Net spin moments per atom of crystals that contain cobalt from calculation

For 12 crystals that contain cobalt, the net spin moments per atom given below were calculated with optB88-vdW using SIESTA 5.4.2. The structures used here had first been relaxed with PBEsol. Only the mean atomic mass is taken from the formula. The other values are calculated.

| crystal | structure | mean atomic mass (u) | net moment per atom (μB) |
|---|---|---|---|
| Fe5Co4Pt | P4/mmm | 71.00 | 2.07 |
| FeCoPt2 | Cmmm | 126.23 | 1.36 |
| CoPd | Pmmm | 82.68 | 1.03 |
| CoRh2 | fluorite | 88.25 | 0.97 |
| CoNiPd | P3m1 | 74.68 | 0.91 |
| Co5Os | R32 | 80.82 | 0.74 |
| Co2B | I4/mcm | 42.89 | 0.56 |
| Co2RhIr | Cm | 103.25 | 0.56 |
| K2CoI4 | P2_1/m | 92.10 | 0.43 |
| Mn3Co2PtGe6 | Cmmm | 76.13 | 0.43 |
| CoRu5 | P-6m2 | 94.05 | 0.19 |
| CoPdGe | P4/nmm | 79.33 | 0.14 |

Among these crystals, CoPdGe has the smallest net spin moment per atom, 0.14 μB, while that of Fe5Co4Pt is largest, 2.07 μB. In this table, the net spin moment per atom and the mean atomic mass show no clear relation. Of the crystals listed, 3 contain platinum. Their mean net spin moment per atom is 1.29 μB, compared with 0.61 μB for the others.